Calculated mean nearest-neighbour distance and density are given here for 15 crystals of three elements. The method is PBE+D3(BJ), and the program is VASP. The mean atomic mass is taken from the formula, not from the calculations.

| crystal | structure | mean atomic mass (u) | mean nearest-neighbour distance (Å) | density (g/cm³) |
|---|---|---|---|---|
| In2SbP | P4mm | 96 | 2.792 | 6.4 |
| MgSiN2 | Pna2_1 | 20 | 1.823 | 3.2 |
| Cu3AuO8 | Amm2 | 43 | 1.916 | 6.5 |
| CdPtBr6 | R-3m | 98 | 2.537 | 4.8 |
| NbWS4 | C2/m | 67 | 2.417 | 6.2 |
| CdSnTe2 | R3m | 122 | 2.841 | 5.8 |
| CdSiN2 | P-6m2 | 42 | 1.956 | 4.9 |
| CaMgF4 | Pmmn | 23 | 2.150 | 3.3 |
| CdSnS3 | R3m | 65 | 2.571 | 5.0 |
| MgCdCl4 | P2/m | 46 | 2.537 | 3.3 |
| LiH2N | Fddd | 6 | 1.280 | 1.3 |
| HgCdSe2 | P-4m2 | 118 | 2.659 | 6.7 |
| ZrHf2S6 | P-31m | 71 | 2.538 | 5.5 |
| Ga5InSe6 | Cm | 78 | 2.480 | 5.1 |
| Mo2TeSe3 | Pmm2 | 93 | 2.559 | 7.4 |

Where the mean nearest-neighbour distance is larger, the mean atomic mass is usually higher too. The tendency fails for CdSnS3 and CdPtBr6. The mean nearest-neighbour distance is 2.571 Å for CdSnS3 and 2.537 Å for CdPtBr6. The mean atomic mass is 65 u for CdSnS3 and 98 u for CdPtBr6, so that of CdSnS3 is lower. The mean nearest-neighbour distance hardly separates MgCdCl4 (2.537 Å) from Mo2TeSe3 (2.559 Å). The mean atomic mass does, at 46 u against 93 u. The mean nearest-neighbour distance is largest for CdSnTe2 (2.841 Å). It is smallest for LiH2N (1.280 Å).